Computed minimum direct gap and volume per atom for crystals of space group P4/nbm that contain oxygen

The table below collects the minimum direct gap and volume per atom for 6 crystals of space group P4/nbm that contain oxygen, computed with PBEsol in the unnamed plane-wave code. Mean atomic mass is different: there is no calculation behind it, just the chemical formula.

| crystal | minimum direct gap (eV) | mean atomic mass (u) | volume per atom (Å³) |
|---|---|---|---|
| ZrSiO4 | 3.5 | 30.55 | 9.66 |
| LaScAl2O6 | 2.9 | 33.38 | 10.13 |
| ZrGeO4 | 3.6 | 37.98 | 10.25 |
| LaLuAl2O6 | 3.4 | 46.38 | 10.33 |
| BiVO4 | 1.4 | 53.99 | 12.47 |
| YTaO4 | 4.3 | 55.64 | 11.91 |

Of all the crystals here, BiVO4 gives the largest volume per atom, 12.47 Å³, and ZrSiO4 the smallest volume per atom, 9.66 Å³. Broadly, crystals with a higher mean atomic mass also have a larger volume per atom, though not every pair follows this. Not every pair fits. With 55.64 u, YTaO4 has a higher mean atomic mass than BiVO4 (53.99 u), and still its volume per atom of 11.91 Å³ is smaller than that of BiVO4, 12.47 Å³.